We start with a table of 17 films with (010) faces. Its columns show the ionisation energy, band gap and electron affinity, each calculated with GPAW at the PBE0@PBE level. A separate method, PBE, was used to relax the crystal structures before these calculations were run.

```
crystal         crystal structure                    film  ionisation energy (eV)  band gap (eV)  electron affinity (eV)
TaAlO4(010)                  Pbcn                  11.4 Å                   8.656            6.0                     2.7
HfSnO4(010)                P2_1/m                   5.2 Å                   7.788            3.9                     3.9
SiGeO4(010)                  Cmmm                   9.3 Å                   9.313            4.5                     4.8
Ga4Se5S(010)                    –  12 Å, S at the surface                   6.493            2.9                     3.6
TaNbO5(010)                    Cm                   3.9 Å                   8.331            5.4                     3.0
Ta2O5(010)                   Pmmn                  13.1 Å                   7.233            3.5                     3.7
AlGa2InP4(010)                 Cm                   5.9 Å                   6.233            1.9                     4.3
SrMgF4(010)                Cmc2_1                  14.7 Å                  10.164            9.2                     1.0
HfO2(010)                  P2_1/c                  10.4 Å                   5.278            4.0                     1.2
GeO2(010)                    Pbcn                  13.5 Å                   9.511            3.7                     5.8
YTaO4(010)                   P2/c                   5.5 Å                   9.267            7.3                     1.9
ZrHfO4(010)                P2_1/m                   7.2 Å                   7.556            6.2                     1.4
SiO2(010)                  Pna2_1                  17.8 Å                   9.872            6.4                     3.4
Li2AgBr3(010)                C2/m                  12.0 Å                   7.394            4.7                     2.7
LiInSe2(010)               Pna2_1                   4.3 Å                   7.242            3.9                     3.4
GeSnO4(010)                P2_1/c                   7.0 Å                   9.738            3.9                     5.9
Cd4SeS3(010)                   Cm                   4.2 Å                   7.122            3.9                     3.2
```

The electron affinity ranges from 1.0 eV for SrMgF4(010) up to 5.9 eV for GeSnO4(010). In most cases, a crystal whose electron affinity is larger has a smaller band gap. Not every pair follows this. The band gap of SiO2(010) (6.4 eV) is larger than that of HfO2(010) (4.0 eV), even though SiO2(010) has a larger electron affinity, 3.4 eV against 1.2 eV. The mean electron affinity is 5.5 eV for the 3 crystals that contain germanium, and 2.8 eV for those that do not.